Point defects in crystals that contain germanium: calculated distance to the site's neighbours, maximum gap near the Fermi level and change in volume per atom

For 8 point defects in crystals that contain germanium, the distance to the site's neighbours, maximum gap near the Fermi level and change in volume per atom were calculated with VASP 6.6.1 at the r2SCAN level. The results are given in the table.

<table>
<tr><th>crystal</th><th>crystal structure</th><th>defect</th><th>mean distance to neighbours (Å)</th><th>max. gap near the Fermi level (eV)</th><th>change in volume (%)</th></tr>
<tr><td>GeSnO4</td><td>Cmmm</td><td>25% Ta</td><td>2.03</td><td>1.9</td><td>3.520</td></tr>
<tr><td>SiGeO4</td><td>Cm</td><td>25% B</td><td>1.46</td><td>4.5</td><td>-6.696</td></tr>
<tr><td>Si2Ge</td><td>C2/m</td><td>As-doped, cell of 24 atoms</td><td>2.45</td><td>0.4</td><td>-0.232</td></tr>
<tr><td>Si6Ge5C</td><td>Cm</td><td>20% P</td><td>2.30</td><td>0.5</td><td>-3.207</td></tr>
<tr><td>CdGeO3</td><td>R-3c</td><td>Sb-doped, cell of 40 atoms</td><td>2.01</td><td>1.4</td><td>3.525</td></tr>
<tr><td>Si2GeN4</td><td>spinel</td><td>O-doped, cell of 28 atoms</td><td>1.93</td><td>2.6</td><td>1.634</td></tr>
<tr><td>SiGe</td><td>wurtzite</td><td>12.5% As</td><td>2.44</td><td>0.2</td><td>0.184</td></tr>
<tr><td>Si11Ge</td><td>Pmm2</td><td>P-doped, cell of 24 atoms</td><td>2.34</td><td>0.5</td><td>-1.087</td></tr>
</table>

A larger maximum gap near the Fermi level is, in most cases, accompanied by a smaller distance to the site's neighbours. A departure from this tendency is seen for GeSnO4 with 25% Ta and Sb-doped CdGeO3. Although the maximum gap near the Fermi level of GeSnO4 with 25% Ta (1.9 eV) is larger than that of Sb-doped CdGeO3 (1.4 eV), its distance to the site's neighbours is larger, at 2.03 Å against 2.01 Å. The extremes of the distance to the site's neighbours are given by As-doped Si2Ge with 2.45 Å at the upper end and by SiGeO4 with 25% B with 1.46 Å at the lower end.